Take 14 crystals that contain silver. Their volume per atom, density and formation energy, as listed below, were obtained from PBEsol calculations in the unnamed plane-wave code. The mean atomic mass is the exception among the columns. It follows from the formula alone.

```
crystal        structure  volume per atom (Å³)  density (g/cm³)  mean atomic mass (u)  formation energy (eV/atom)
Ag2Sb2Te3S3           Cm                27.461            5.673                  93.8                        0.06
AlAgTe2             P3m1                26.118            6.200                  97.5                       −0.21
LiAl3Ag2Te6         P31m                26.111            5.666                  89.1                       −0.34
Ag2Br3              R-3c                25.204            6.001                  91.1                       −0.38
CdAg2GeSe2S2        Fmm2                23.915            5.406                  77.9                       −0.30
InAgTeSe              P1                23.912            7.452                 107.3                       −0.24
Ag3Sn4            I4/mmm                22.112            8.566                 114.1                        0.01
Mg4AgAu3           Im-3m                17.341            9.528                  99.5                       −0.52
InCuAg                Cm                16.396            9.663                  95.4                        0.02
AgMo           CsCl type                16.020           10.563                 101.9                        0.94
NiAg2Au4Pt        P4/mmm                15.887           16.427                 157.2                        0.05
AgW3          Cu3Au type                15.634           17.508                 164.8                        0.50
Zn2AgAu           P4/mmm                15.207           11.891                 108.9                       −0.15
LuTa4AgO12           P-1                13.430            8.234                  66.6                       −2.75
```

AgW3 has the highest density here, 17.508 g/cm³. CdAg2GeSe2S2 has the lowest, 5.406 g/cm³. Put the volume per atom next to the density. Where the volume per atom is larger, the density is mostly lower.

Compare AgMo with LuTa4AgO12. The volume per atom is 16.020 Å³ for AgMo and 13.430 Å³ for LuTa4AgO12. The density is 10.563 g/cm³ for AgMo and 8.234 g/cm³ for LuTa4AgO12. So here the trend breaks, since the density of AgMo is higher. AgMo has the larger volume per atom, yet it is denser than LuTa4AgO12. The reason is its heavier atoms. Their mean mass is 101.9 u, against 66.6 u for LuTa4AgO12. Density is mean atomic mass over volume per atom. So the mass difference outweighs the volume difference. Here is another exception. AlAgTe2 has the larger volume per atom, 26.118 Å³ against 23.915 Å³ for CdAg2GeSe2S2. Still, its density is higher: 6.200 g/cm³ against 5.406 g/cm³. Compare AlAgTe2 with CdAg2GeSe2S2. The atoms of AlAgTe2 have more room each. But they weigh more on average: 97.5 u versus 77.9 u. Since density is mass per atom over volume per atom, that mass wins out. So AlAgTe2 ends up denser. Compare AgMo and NiAg2Au4Pt. Their volume per atom is nearly the same, 16.020 Å³ and 15.887 Å³. Their density is clearly different, 10.563 g/cm³ and 16.427 g/cm³. Now split the table. 3 crystals contain gold. Their mean density is 12.615 g/cm³. The others average 8.267 g/cm³.